## Calculated density, mean nearest-neighbour distance and lattice parameter c of crystals of space group P6_3/mcm that contain germanium

The following table gives calculated density, mean nearest-neighbour distance and lattice parameter c for 9 crystals of space group P6_3/mcm that contain germanium. The calculations used PET-OMat-S as implemented in UPET 0.3.1.

| crystal | density (g/cm³) | mean nearest-neighbour distance (Å) | c (Å) |
|---|---|---|---|
| Zr3Ti2Ge3 | 6.674 | 2.74 | 5.3946 |
| Mo5Ge3 | 9.375 | 2.56 | 5.1606 |
| Hf3Ti2Ge3 | 9.924 | 2.71 | 5.3383 |
| Ti2V3Ge3 | 6.441 | 2.51 | 5.0577 |
| Hf5Ge3 | 12.001 | 2.74 | 5.5677 |
| Ti2Nb3Ge3 | 7.489 | 2.64 | 5.1595 |
| W5Ge3 | 15.084 | 2.59 | 5.1975 |
| Y5Ge3 | 5.453 | 2.97 | 6.4191 |
| Sc5Ge3 | 4.532 | 2.77 | 5.9030 |

On the whole, the mean nearest-neighbour distance increases with the lattice parameter c, though the trend admits exceptions. One departure from the trend concerns Mo5Ge3 and Ti2Nb3Ge3. The lattice parameter c is 5.1606 Å for Mo5Ge3 and 5.1595 Å for Ti2Nb3Ge3, while the mean nearest-neighbour distance is 2.56 Å and 2.64 Å respectively, so the mean nearest-neighbour distance of Mo5Ge3 is smaller. The mean nearest-neighbour distance ranges from 2.51 Å for Ti2V3Ge3 to 2.97 Å for Y5Ge3.